Calculations with HSE06@PBE in GPAW give the minimum direct gaps for the 7 crystals that contain calcium in the table below. The crystal structures used here had been relaxed beforehand with PBEsol. Note the difference in origin: the mean atomic mass follows from the formula, while the other values were calculated.

| crystal | structure | mean atomic mass (u) | minimum direct gap (eV) |
|---|---|---|---|
| CaLiH3 | cubic perovskite | 10.0 | 3.8 |
| CaF2 | fluorite | 26.0 | 9.8 |
| Sr3CaHF7 | Amm2 | 36.4 | 6.4 |
| CaSnO3 | R-3 | 41.4 | 5.0 |
| CaBe2As2 | P-3m1 | 41.6 | 2.3 |
| Ca2AsCl | R-3m | 47.6 | 2.1 |
| Ca3Te2Se | P-6m2 | 75.7 | 3.4 |

Of all the crystals in the table, CaF2 has the largest minimum direct gap, 9.8 eV, and Ca2AsCl the smallest, 2.1 eV. In most of the table, the minimum direct gap falls as the mean atomic mass rises, so that a higher mean atomic mass tends to come with a smaller minimum direct gap. Sr3CaHF7 and CaLiH3 go against this. Although Sr3CaHF7 has the higher mean atomic mass of the two (36.4 u and 10.0 u), its minimum direct gap of 6.4 eV is larger than the 3.8 eV of CaLiH3.